## Crystals of space group Immm: Poisson's ratio, minimum optical phonon frequency and maximum zone-centre phonon frequency without LO shift

I calculated the Poisson's ratio, minimum optical phonon frequency and maximum zone-centre phonon frequency without LO shift for 16 crystals of space group Immm with MACE-MPA-0, using MACE, and list the results below.

```
crystal,Poisson's ratio,min. optical phonon at Γ (cm⁻¹),"max. phonon at Γ, no LO shift (cm⁻¹)"
LuAl2N3,0.2638,-168,665.85
GaIn2N3,0.2689,-157,502.85
Sc2TaNbO8,0.2931,-90,762.59
Ta2CrC3,0.2910,-73,598.10
Ca2MgSe3,0.2377,-34,197.93
Hf2TeN2,0.3055,29,542.62
Hf2SeN2,0.2876,32,515.40
Mn3Ga4,0.2934,42,236.31
Sr3Ni2O5,0.2346,66,393.65
HfNb3O8,0.3490,69,566.64
Cu4Pt,0.3416,81,217.89
Co2Ni3Si10,0.3465,83,354.65
Mn2Ni5,0.2818,86,237.71
Fe3Ni2,0.3158,96,228.34
Rh2Ru,0.2648,132,178.61
Cu2Ru,0.3659,132,201.22
```

Where the minimum optical phonon frequency is higher, the maximum zone-centre phonon frequency without LO shift tends to be lower. Co2Ni3Si10 goes against this. Its minimum optical phonon frequency is higher than that of Ca2MgSe3 (83 cm⁻¹ against −34 cm⁻¹), yet its maximum zone-centre phonon frequency without LO shift is higher (354.65 cm⁻¹ against 197.93 cm⁻¹). Taking only the 3 crystals that contain oxygen, the mean maximum zone-centre phonon frequency without LO shift is 574.29 cm⁻¹, compared with 359.81 cm⁻¹ for all other entries.

Where the table gives a negative phonon frequency, the frequency is imaginary. In that case I regard the structure as unstable in this form.